**Crystals that contain nickel: Fermi velocity, density of states near the Fermi level and mean nearest-neighbour distance**

The table below lists the Fermi velocity, density of states near the Fermi level and mean nearest-neighbour distance of 20 crystals that contain nickel, calculated with PBEsol in VASP.

```
crystal,structure,mean Fermi velocity (×10⁵ m/s),DOS within 0.2 eV of the Fermi level (states/eV per atom),mean nearest-neighbour distance (Å)
CoNiSe2,R-3m,1.99,0.880,2.25
AlCoNiRe,P4mm,2.67,0.777,2.49
MgNiAsCl,P-6m2,2.29,1.016,2.47
ZnNiTe2,R3m,4.64,0.760,2.49
NiHg,P4/mmm,5.45,0.615,2.68
AlNiAg,R3m,5.23,0.478,2.49
MnAlNiIr,Pmmm,4.05,0.441,2.54
CoNiPt,I4mm,3.21,1.113,2.49
Co2NiSi,Heusler,2.08,1.333,2.38
GaNiPd2,Pmm2,2.72,0.753,2.60
MnAlCoNi,P4mm,3.66,0.488,2.46
CoNiCu2,Cm,2.60,0.931,2.42
Fe2Ni,I4/mmm,3.61,0.787,2.44
CoNi2Ru,P-6m2,2.50,1.382,2.47
CoNi2Cu,F-43m,1.85,1.088,2.40
Ni3Pd,Cmmm,2.41,1.642,2.53
AlNiCuPt,P4mm,4.47,0.492,2.49
FeNiMo,P3m1,3.06,1.186,2.51
Ni2PdSn,Heusler,5.68,0.590,2.60
NiRh2Sn,Heusler,1.87,1.262,2.65
```

The highest density of states near the Fermi level in the table was found for Ni3Pd, at 1.642 states/eV per atom. The lowest density of states near the Fermi level was that of MnAlNiIr, at 0.441 states/eV per atom. Crystals with a higher Fermi velocity mostly had a lower density of states near the Fermi level, though not in every case. CoNi2Ru and CoNi2Cu went against the tendency. The Fermi velocity was higher for CoNi2Ru (2.50 ×10⁵ m/s) than for CoNi2Cu (1.85 ×10⁵ m/s), while the density of states near the Fermi level of CoNi2Ru (1.382 states/eV per atom) was higher than that of CoNi2Cu (1.088 states/eV per atom). Taking only the 5 crystals that contain aluminium gave a mean density of states near the Fermi level of 0.535 states/eV per atom. The other crystals averaged 1.023 states/eV per atom.